# Calculated Young's modulus, elastic constant C13, density and mean nearest-neighbour distance of crystals of space group I-4 that contain nitrogen

This entry collects 10 crystals of space group I-4 that contain nitrogen. For each one, the Young's modulus, elastic constant C13, density and mean nearest-neighbour distance were calculated with PET-MAD-S 1.6, and the runs were done in UPET.

```
crystal    Young's modulus (GPa)  C13 (GPa)  density (g/cm³)  mean nearest-neighbour distance (Å)
Si5PbN8                      303        189              5.1                                 1.76
GeSn5N8                      132         91              6.4                                 1.97
Ge5SnN8                      241        151              5.9                                 1.85
MgGePb2N4                     66         99              7.7                                 2.03
HfGe5N8                      186        153              6.5                                 1.85
Ga5Sb4N                       89         43              5.8                                 2.31
YAl2InN4                     169        139              4.9                                 1.99
SiGe5N8                      299        175              5.5                                 1.80
HfSi5N8                      248        190              4.9                                 1.75
TiSi5N8                      282        189              3.5                                 1.75
```

By and large, the Young's modulus and the mean nearest-neighbour distance move in opposite directions here: where the Young's modulus is higher, the mean nearest-neighbour distance is usually smaller. A case that breaks the pattern is SiGe5N8. Its Young's modulus of 299 GPa is higher than the 248 GPa of HfSi5N8, and yet its mean nearest-neighbour distance, at 1.80 Å, is larger than the 1.75 Å of HfSi5N8.